Crystals that contain gallium: formation energy, volume per atom and density

Here 11 crystals that contain gallium are compared by their formation energy, volume per atom and density, each value calculated with PBE as implemented in VASP 6.6.1.

```
crystal              formation energy (eV/atom)  volume per atom (Å³)  density (g/cm³)
YSc3Ga3N7 (I4mm)                        -1.0032                 11.44            5.506
La2AlGaO6 (R-3)                         -2.9935                 11.66            6.700
ScGa2InN4 (Pm)                          -0.5718                 13.46            5.478
Ti2GaC (P6_3/mmc)                       -0.8010                 13.80            5.338
V2GaP (P6_3/mmc)                        -0.4112                 14.80            5.681
AlGa2In2As5 (Cm)                        -0.3190                 25.88            4.944
Ga2In5As3P4 (R3m)                       -0.2341                 26.18            4.813
GaInSbAs (P222_1)                       -0.1774                 29.84            5.303
Ga4In2Sb5P (Pm)                         -0.1548                 30.37            5.233
GaInSb2 (P-4m2)                         -0.1275                 33.23            5.348
GaIn4Bi3As2 (I-4m2)                     -0.0471                 34.35            6.313
```

If the rows are compared pairwise, the one with the larger volume per atom usually also has the higher formation energy. La2AlGaO6 runs against this trend. Its volume per atom is larger than that of YSc3Ga3N7 (11.66 Å³ against 11.44 Å³), yet its formation energy is lower (-2.9935 eV/atom against -1.0032 eV/atom). Averaged over the 7 crystals that contain indium, the formation energy comes to -0.2331 eV/atom, compared with -1.3022 eV/atom for the rest.